For 10 films that contain palladium we calculated the mean nearest-neighbour distance and surface energy with PET-OMat-S in UPET, and the results are gathered in the table below.

\begin{tabular}{lrrrr}
\hline
crystal & crystal structure & film & mean nearest-neighbour distance (Å) & surface energy (J/m²) \\
\hline
VPd3(100) & I4/mmm & 5.7 Å & 2.6754 & 1.850 \\
Cu2Pd5(100) & C2/m & 10.9 Å & 2.6210 & 1.520 \\
FePd3(111) & Cu3Au type & 9.0 Å & 2.6467 & 1.435 \\
PdP2(001) & C2/c & 7.5 Å & 2.2292 & 1.368 \\
CoPdGe2(100) & Pmn2\_1 & 5.1 Å & 2.3820 & 1.188 \\
NiPd2RuGe2(001) & P-4m2 & 6.5 Å & 2.5595 & 1.067 \\
NiPdSiGe(001) & P2\_1 & 11.1 Å & 2.3904 & 0.825 \\
NiPdBiSb(11-20) & P3m1 & 8.3 Å & 2.6000 & 0.701 \\
AuPd2Sn2(11-20) & P3m1 & 4.4 Å & 2.7532 & 0.674 \\
NiPdGe2(110) & Pmm2 & 9.7 Å & 2.4632 & 0.606 \\
\hline
\end{tabular}

The mean nearest-neighbour distance does not follow the surface energy in any recognisable pattern across this set.